Values for Young's modulus, transverse speed of sound and volume per atom of 11 crystals of 5 elements come from PET-MAD-S 1.6 calculations run in UPET 0.3.1. The mean atomic mass needs no calculation, just the formula.

\begin{tabular}{lrrrrr}
\hline
crystal & structure & Young's modulus (GPa) & transverse speed of sound (km/s) & mean atomic mass (u) & volume per atom (Å³) \\
\hline
Mg2ZnCd2HgTe6 & C2 & 38.9 & 1.6 & 108.8 & 33.51 \\
GeSnBi2Sb2Te8 & C2/m & 38.3 & 1.4 & 133.8 & 31.64 \\
ZnCd3TeSeS2 & Pm & 46.6 & 1.8 & 84.2 & 26.90 \\
Al3In3Sb2AsP3 & P1 & 80.5 & 2.7 & 69.7 & 25.96 \\
Zn3Al3Sb2AsSe3 & Cm & 76.0 & 2.6 & 69.4 & 25.09 \\
Mg3Zn2CdSe3S3 & Cm & 58.7 & 2.4 & 54.1 & 23.66 \\
CuAgHgGeS4 & I-4 & 54.1 & 1.9 & 71.6 & 21.46 \\
Al2Ga3InP3N3 & P31m & 160.3 & 3.8 & 42.7 & 15.85 \\
RbKAlAgF6 & F-43m & 51.8 & 2.1 & 37.3 & 14.92 \\
YScAlInN4 & Pm & 281.0 & 4.4 & 41.5 & 11.68 \\
Sc4AlGa2BN8 & P1 & 217.3 & 4.5 & 29.3 & 10.81 \\
\hline
\end{tabular}

YScAlInN4 has the highest Young's modulus (281.0 GPa), GeSnBi2Sb2Te8 the lowest (38.3 GPa). Crystals with a higher Young's modulus mostly have a higher transverse speed of sound too. CuAgHgGeS4 and RbKAlAgF6 go against this: CuAgHgGeS4 has the higher Young's modulus (54.1 GPa vs 51.8 GPa), yet its transverse speed of sound is lower (1.9 km/s vs 2.1 km/s). Mean Young's modulus: 219.5 GPa for the 3 crystals that contain nitrogen, 55.6 GPa for the others. Keep in mind that this type of calculation doesn't establish that every crystal listed can be made. Some are hypothetical.